# Table: change in volume per atom, distance to the site's neighbours and maximum gap near the Fermi level of point defects in crystals that contain tungsten

Below are 10 point defects in crystals that contain tungsten. For each one, the table gives change in volume per atom, distance to the site's neighbours and maximum gap near the Fermi level. The values come from PBE+D3(BJ) calculations in VASP.

```
crystal     crystal structure                                                                defect  change in volume (%)  mean distance to neighbours (Å)  max. gap near the Fermi level (eV)
W3MoSe8                  Pmm2                                            Te-doped, cell of 24 atoms                  1.57                            2.706                                 0.8
W2SeS3                    R3m                                            Cl-doped, cell of 24 atoms                  0.27                            2.541                                 0.5
WMoP2Cl2                 P3m1                                             O-doped, cell of 24 atoms                 -1.20                            2.044                                 0.3
WMoTe2S2                P-6m2                                            Nb-doped, cell of 24 atoms                  0.06                            2.471                                 0.4
WSeS                     P3m1                                            Mo-doped, cell of 36 atoms                 -0.07                            2.421                                 0.7
WMoTe2Se2                Imm2                                                               12.5% P                 -1.33                            2.410                                 0.2
WMoSe4                  P-6m2                                            Te-doped, cell of 24 atoms                  1.57                            2.696                                 0.8
WSe2                 P6_3/mmc  Sc-doped, −4.5% biaxial strain in the (0001) plane, cell of 24 atoms                  0.70                            2.582                                 0.5
W2Mo2Se3S5               P3m1                                            Nb-doped, cell of 36 atoms                  0.19                            2.450                                 0.5
W4SeS7                     Cm                                                               7.14% P                 -0.83                            2.421                                 0.6
```

Sort the crystals by maximum gap near the Fermi level. The change in volume per atom then mostly rises along the list. So a larger maximum gap near the Fermi level tends to go with a larger change in volume per atom. The tendency does not hold for Mo-doped WSeS and Cl-doped W2SeS3. The maximum gap near the Fermi level is 0.7 eV for Mo-doped WSeS and 0.5 eV for Cl-doped W2SeS3. The change in volume per atom is -0.07 % for Mo-doped WSeS and 0.27 % for Cl-doped W2SeS3, so smaller for Mo-doped WSeS.